Listed below are 12 single layers together with their band gap and mean nearest-neighbour distance, as calculated in GPAW at the PBEsol level.

```
crystal      band gap (eV)  mean nearest-neighbour distance (Å)
W2Mo2Te7Se           0.000                                 2.66
TaWTe4               0.000                                 2.73
NbMoS4               0.000                                 2.41
TaMo3Se5S3           0.000                                 2.45
AlB3P4               1.383                                 1.92
Nb3SnS8              0.000                                 2.47
ZrPtTeSe3            0.000                                 2.57
Bi6Te6Se2S           0.827                                 3.02
Ge3SnPb2Se6          0.924                                 2.62
MgGeSe2              0.983                                 2.53
Ge2Sn2Te3Se          0.754                                 2.71
SiGeSe2S2            0.000                                 2.38
```

We find no clear pattern linking the band gap to the mean nearest-neighbour distance in this set. The crystals TaWTe4 and Ge2Sn2Te3Se have nearly the same mean nearest-neighbour distance (2.73 Å and 2.71 Å) but clearly different band gaps (0.000 eV and 0.754 eV).